### Crystals of space group R3m: calculated densities of states near the Fermi level

The table lists the densities of states near the Fermi level of 10 crystals of space group R3m, calculated with LDA in CP2K. A prior relaxation with rev-vdW-DF2 provided the crystal structures for these calculations. The mean atomic mass requires no calculation beyond the formula itself.

```
crystal,mean atomic mass (u),DOS within 0.2 eV of the Fermi level (states/eV per atom)
CrPI,70,0.624
TiMnSe3,68,0.623
MnInPCl,59,0.610
MnNiSe2,68,0.505
MnNiTe2,92,0.473
GaCuO2,41,0.375
VInGeC,63,0.333
Si4Ge3PbC2,56,0.238
GaInSbN,80,0.224
GeSn5C4,71,0.187
```

- The highest density of states near the Fermi level in the table belongs to CrPI (0.624 states/eV per atom), the lowest to GeSn5C4 (0.187 states/eV per atom).
- Sorting by mean atomic mass gives no clear order in density of states near the Fermi level.
- CrPI and GeSn5C4 have nearly the same mean atomic mass, 70 u and 71 u, but clearly different density of states near the Fermi level: 0.624 states/eV per atom against 0.187 states/eV per atom.